For 8 films with (001) faces, we calculated the surface energy, maximum atomic spin moment and electron affinity with PBEsol in the unnamed plane-wave code, and the results are listed in the table.

```
crystal          crystal structure    film  surface energy (J/m²)  max. spin moment of an atom (μB)  electron affinity (eV)
GdScO3(001)                   Pnma   5.4 Å                   1.39                             6.796                   2.907
GdGaO3(001)                   C2/m  17.3 Å                   1.82                             6.792                   3.631
FeSbTe(001)                 P2_1/c  17.6 Å                   0.93                             1.320                   4.539
NbNiO4(001)                   P2/c   5.0 Å                   1.03                             0.642                   6.153
Ba2CuP2O8(001)                C2/m  13.2 Å                   0.33                             0.616                   4.530
Zn2CuAs2O8(001)                P-1   6.3 Å                   0.26                             0.595                   6.470
CuWO4(001)                    P2/c   5.0 Å                   0.73                             0.583                   6.929
Ti3O5(001)                    Cmcm   5.0 Å                   1.01                             0.000                   3.955
```

If we sort the table by electron affinity, CuWO4(001) comes out on top with 6.929 eV and GdScO3(001) at the bottom with 2.907 eV. In most cases, going to a crystal with a larger electron affinity brings a lower surface energy. A counterexample is NbNiO4(001), which has a larger electron affinity than Ba2CuP2O8(001) (6.153 eV against 4.530 eV) and still a surface energy that is higher (1.03 J/m² against 0.33 J/m²).